Calculated mean nearest-neighbour distance and density for crystals of space group P3m1

For 8 crystals of space group P3m1, the table gives the mean nearest-neighbour distance and density as calculated with optB88-vdW in CP2K 2026.2. One column is not a calculated result: the mean atomic mass, which is fixed by the formula.

```
crystal      mean atomic mass (u)  mean nearest-neighbour distance (Å)  density (g/cm³)
TaWCN                          98                                2.210            15.08
TiTaNbC3                       60                                2.203             9.10
Sr3As4P2Cl4                    59                                2.587             3.73
HfSeS                          97                                2.597             6.70
InCuPdBi                      123                                2.730             9.39
Ga6SbP5                        58                                2.420             4.26
Nb2Mo2CN3                      54                                2.198             8.25
Nb2TeSe                        98                                2.745             7.43
```

A higher mean atomic mass mostly goes with a larger mean nearest-neighbour distance in this table. Against this tendency, TaWCN has a higher mean atomic mass than Sr3As4P2Cl4 (98 u against 59 u) and still a smaller mean nearest-neighbour distance (2.210 Å against 2.587 Å).

Compare TiTaNbC3 and Ga6SbP5 as well. The mean atomic mass of TiTaNbC3 (60 u) is higher than that of Ga6SbP5 (58 u), while the mean nearest-neighbour distance of TiTaNbC3 is smaller, with 2.203 Å against 2.420 Å. At the top of the range of mean nearest-neighbour distance is Nb2TeSe with 2.745 Å. At the bottom is Nb2Mo2CN3 with 2.198 Å.